Below are the maximum zone-centre phonon frequency without LO shift, density and mean nearest-neighbour distance of 11 crystals that contain oxygen. They come from PET-MAD-S 1.6 calculations in UPET 0.3.1.

```
crystal     structure  max. phonon at Γ, no LO shift (cm⁻¹)  density (g/cm³)  mean nearest-neighbour distance (Å)
V2CuHO6            R3                                  1253              4.7                                1.676
MgWO4        I4_1/amd                                   982              6.0                                1.820
ZrHfSiGeO8        P-1                                   847              6.5                                1.863
WMoO5            I4mm                                   916              4.8                                1.867
IrMoO5           Pmma                                   824              7.6                                1.885
LiNbO3            R3m                                   708              4.0                                1.894
Ru3WO8           Pmmm                                   722              8.0                                1.950
Sr3Nb2O8         R-3m                                   861              4.7                                1.987
Ti2O3            R-3c                                   493              4.6                                2.014
Ag2PdO2          Immm                                   501              8.6                                2.132
BaSrO2           R-3m                                   417              5.6                                2.646
```

Mean nearest-neighbour distance and maximum zone-centre phonon frequency without LO shift mostly run in opposite directions. A larger mean nearest-neighbour distance usually comes with a lower maximum zone-centre phonon frequency without LO shift. Compare Sr3Nb2O8 with IrMoO5. The mean nearest-neighbour distance of Sr3Nb2O8 is larger, at 1.987 Å against 1.885 Å. But its maximum zone-centre phonon frequency without LO shift is higher, at 861 cm⁻¹ against 824 cm⁻¹. V2CuHO6 has the highest maximum zone-centre phonon frequency without LO shift, 1253 cm⁻¹. BaSrO2 has the lowest maximum zone-centre phonon frequency without LO shift, 417 cm⁻¹. With similar mean nearest-neighbour distances of 1.987 Å and 2.014 Å, Sr3Nb2O8 and Ti2O3 still differ in maximum zone-centre phonon frequency without LO shift, at 861 cm⁻¹ and 493 cm⁻¹.